**Crystals of space group P-4m2 that contain sulfur: lattice parameter a and density**

For 7 crystals of space group P-4m2 that contain sulfur, I calculated lattice parameter a and density with PBE+D4 in CP2K, and the table collects them.

```
crystal,a (Å),density (g/cm³)
CdHgS2,4.1831,6.09
Hg2SeS,4.2904,7.61
MgHgS2,4.1403,4.91
Mg2SeS,4.1307,2.68
CdZnS2,3.9536,4.49
Zn2SeS,3.9127,4.74
ZnHgS2,3.9669,6.06
```

In general, a higher density comes with a larger lattice parameter a in this table. Compare Zn2SeS with Mg2SeS: Zn2SeS has the higher density, 4.74 g/cm³ against 2.68 g/cm³, while its lattice parameter a of 3.9127 Å is smaller than the 4.1307 Å of Mg2SeS. Of all entries, Hg2SeS shows the largest lattice parameter a, 4.2904 Å, and Zn2SeS the smallest, 3.9127 Å. The 3 crystals that contain zinc have a mean lattice parameter a of 3.9444 Å, the others one of 4.1861 Å.